**Calculated mean nearest-neighbour distance and in-plane Young's modulus of single layers that contain sulfur**

We calculated the mean nearest-neighbour distance and in-plane Young's modulus of 9 single layers that contain sulfur with PET-MAD-S 1.6+D3(BJ) in UPET 0.3.1. The results are collected in the table below.

| crystal | mean nearest-neighbour distance (Å) | in-plane Young's modulus (N/m) |
|---|---|---|
| HfSeS | 2.58 | 69.89 |
| Si3SnSe4S4 | 2.41 | 79.70 |
| ZrHf2S6 | 2.55 | 72.44 |
| GeSeS | 2.47 | 60.27 |
| ZrSeS | 2.61 | 70.92 |
| SnSeS | 2.62 | 62.76 |
| SnS2 | 2.57 | 69.33 |
| SiSnSe2S2 | 2.44 | 72.16 |
| WMoS4 | 2.40 | 132.45 |

As a rule of thumb for this table, the larger the mean nearest-neighbour distance, the lower the in-plane Young's modulus. Not every pair of crystals follows it. ZrSeS and GeSeS do not follow this tendency. ZrSeS has the larger mean nearest-neighbour distance (2.61 Å against 2.47 Å), but its in-plane Young's modulus is higher (70.92 N/m against 60.27 N/m). The mean in-plane Young's modulus is 69.28 N/m for the 6 crystals that contain selenium and 91.41 N/m for the crystals that do not.